**Table of gap between filled and empty levels and maximum atomic spin moment for point defects in crystals that contain silicon**

This table contains 13 point defects in crystals that contain silicon with their gap between filled and empty levels and maximum atomic spin moment, calculated with PBE+D3 in CP2K 2026.2. Before the property calculations, each structure was relaxed with PBE.

| crystal | crystal structure | defect | gap between filled and empty levels (eV) | max. spin moment of an atom (μB) |
|---|---|---|---|---|
| Zn2SiO4 | I-42d | Zn-on-Si antisite, cell of 28 atoms | 0.00 | 0.372 |
| SiO2 | P4_12_12 | 25% Ga | 0.00 | 0.195 |
| Si4SnC5 | P3m1 | C vacancy (site 3 of 5), cell of 29 atoms | 0.00 | 0.000 |
| Si2GeO6 | C2 | 25% Al | 0.00 | 0.279 |
| Si2GeN4 | Cc | Si vacancy (site 1 of 2), cell of 27 atoms | 0.06 | 0.770 |
| Si3N4 | P31c | S-doped, cell of 28 atoms | 0.15 | 0.320 |
| Si5SnC6 | P3m1 | C interstitial, cell of 37 atoms | 0.18 | 0.750 |
| Si5GeN8 | I-4 | N vacancy (next to 1 Ge and 2 Si), cell of 27 atoms | 0.34 | 0.414 |
| BaSi6N8 | Imm2 | C-doped, cell of 30 atoms | 0.75 | 0.779 |
| Si3Ge3N8 | P-6 | 6.25% C | 0.78 | 0.761 |
| Si3GeO8 | C2 | Si vacancy (site 2 of 2), cell of 23 atoms | 0.93 | 0.976 |
| Ge2SiN4 | I-42d | C-doped, cell of 28 atoms | 1.11 | 0.779 |
| SiGe2PbO8 | C2 | 6.25% N | 1.61 | 1.000 |

Crystals with a larger maximum atomic spin moment tend to have a larger gap between filled and empty levels. One exception: maximum atomic spin moment is 0.770 μB for the Si vacancy in Si2GeN4 and 0.414 μB for the N vacancy in Si5GeN8, while gap between filled and empty levels is 0.06 eV for the Si vacancy in Si2GeN4 and 0.34 eV for the N vacancy in Si5GeN8, so the gap between filled and empty levels of the Si vacancy in Si2GeN4 is smaller despite its larger maximum atomic spin moment. For the Si vacancy in Si2GeN4 and Si3Ge3N8 with 6.25% C, maximum atomic spin moment is nearly the same, 0.770 μB and 0.761 μB. Gap between filled and empty levels, at 0.06 eV and 0.78 eV, is clearly different. Crystals that contain germanium (7 entries) have a mean maximum atomic spin moment of 0.711 μB, the others one of 0.403 μB. Maximum atomic spin moment: maximum 1.000 μB for SiGe2PbO8 with 6.25% N, minimum 0.000 μB for the C vacancy in Si4SnC5.